## Crystals of two elements, computed volume per atom and formation energy

The table lists volume per atom and formation energy for 11 crystals of two elements, calculated with MACE-MPA-0 in MACE. Atomic masses were taken from the formulas. They are not calculation output.

| crystal | volume per atom (Å³) | formation energy (eV/atom) | mean atomic mass (u) |
|---|---|---|---|
| Al2O3 (C2/c) | 12.01 | -3.0741 | 20 |
| GdAs (NiAs type) | 26.47 | -1.3537 | 116 |
| YGe (Cmcm) | 23.03 | -0.9054 | 81 |
| PbTe (rock salt) | 35.37 | -0.4322 | 167 |
| NiS2 (Pa-3) | 14.74 | -0.2437 | 41 |
| YGa5 (P6/mmm) | 20.15 | -0.1825 | 73 |
| Al2Cu (antifluorite) | 16.15 | -0.1819 | 39 |
| SbAs (R3m) | 27.26 | -0.0205 | 98 |
| MnFe (P4/mmm) | 10.77 | 0.0433 | 55 |
| Fe2Au3 (I4/mmm) | 15.77 | 0.1410 | 141 |
| GaPb (I-4m2) | 26.68 | 0.1482 | 138 |

At the top of the volume per atom range is PbTe with 35.37 Å³. At the bottom is MnFe with 10.77 Å³. Volume per atom and mean atomic mass tend to rise together: where volume per atom is larger, mean atomic mass is usually higher. Compare YGe and Fe2Au3: volume per atom is 23.03 Å³ and 15.77 Å³, mean atomic mass is 81 u and 141 u. So YGe has the larger volume per atom but the lower mean atomic mass. Comparing Al2Cu with MnFe gives a further exception. With 16.15 Å³, the volume per atom of Al2Cu is larger than the 10.77 Å³ of MnFe, but the mean atomic mass of Al2Cu is lower: 39 u versus 55 u.